In VASP, with PBE, the Fermi velocity and lattice parameter b were calculated for 11 crystals of space group P2/m that contain tungsten, and the table reports the results.

| crystal | mean Fermi velocity (×10⁵ m/s) | b (Å) |
|---|---|---|
| NbW3 | 7.60 | 4.5410 |
| TaW3 | 7.51 | 4.5398 |
| TaW2Mo | 7.50 | 4.5296 |
| TaWMo2 | 7.36 | 4.5053 |
| NbWMo2 | 7.33 | 4.5066 |
| TaNbW2 | 5.48 | 4.5705 |
| NbVW2 | 4.77 | 4.4777 |
| RuW3 | 4.40 | 4.4310 |
| AlW3 | 3.96 | 4.4439 |
| TiW3 | 3.94 | 4.4834 |
| AgW3 | 3.70 | 4.5014 |

The lattice parameter b and the Fermi velocity tend to rise together: crystals with a larger lattice parameter b mostly show a higher Fermi velocity. With a lattice parameter b of 4.5705 Å, TaNbW2 exceeds TaW2Mo (4.5296 Å) in this respect, yet the Fermi velocity of TaNbW2, 5.48 ×10⁵ m/s, is lower than that of TaW2Mo, 7.50 ×10⁵ m/s. Another exception is AgW3 compared with RuW3. Although the lattice parameter b of AgW3 is larger (4.5014 Å versus 4.4310 Å), its Fermi velocity (3.70 ×10⁵ m/s) is lower than that of RuW3 (4.40 ×10⁵ m/s). Averaged over the 3 crystals that contain molybdenum, the Fermi velocity comes to 7.40 ×10⁵ m/s. For the others the mean is 5.17 ×10⁵ m/s. The highest Fermi velocity in the table belongs to NbW3 (7.60 ×10⁵ m/s), the lowest to AgW3 (3.70 ×10⁵ m/s). Consider TaWMo2 and AgW3: the lattice parameters b are nearly equal, 4.5053 Å and 4.5014 Å, but the Fermi velocities are 7.36 ×10⁵ m/s and 3.70 ×10⁵ m/s.